**Calculated mean nearest-neighbour distance, band gap, lattice parameter b and density for crystals of space group Pm that contain bismuth**

Here are 6 crystals of space group Pm that contain bismuth with their mean nearest-neighbour distance, band gap, lattice parameter b and density. These values come from vdW-DF-C09 calculations run in SIESTA.

```
crystal     mean nearest-neighbour distance (Å)  band gap (eV)   b (Å)  density (g/cm³)
Bi4SeS3Cl4                                 2.79           1.57  4.0271              6.2
Bi4Se3SCl4                                 2.84           1.56  4.0299              6.5
Bi4SeS5                                    2.81           0.35  4.0638              6.8
Bi4Se5S                                    2.89           0.29  4.1580              7.4
InAg7AuBi                                  2.86           0.00  3.9078             11.0
FeMoBiP                                    2.43           0.00  3.2219              9.8
```

On the whole, density and band gap move in opposite directions here. Where the density is higher, the band gap is usually smaller.